Band gaps of crystals that contain tin

Below are 6 crystals that contain tin with their band gaps. The values come from r2SCANh+SOC calculations run in the unnamed code. Relaxation of the structures was done earlier, using r2SCAN. Unlike the other columns, the mean atomic mass needs no calculation. The formula fixes it.

| crystal | band gap (eV) | mean atomic mass (u) |
|---|---|---|
| TiSnO4 (I-4m2) | 3.64 | 38 |
| Cu2ZnSnS4 (I-42m) | 0.98 | 55 |
| Ba2SnO4 (I4/mmm) | 4.27 | 65 |
| Cu2HgSnS4 (I-42m) | 0.53 | 72 |
| Zn2GeSnAs4 (I-4) | 0.83 | 78 |
| Cd2GeSnAs4 (I-4) | 0.36 | 89 |

The mean atomic mass mostly runs against the band gap. A larger band gap usually comes with a lower mean atomic mass. Compare Ba2SnO4 with TiSnO4. With 4.27 eV against 3.64 eV, Ba2SnO4 has the larger band gap. Its mean atomic mass, however, is higher, at 65 u against 38 u. Ba2SnO4 has the largest band gap in the table, 4.27 eV. The smallest band gap belongs to Cd2GeSnAs4, at 0.36 eV.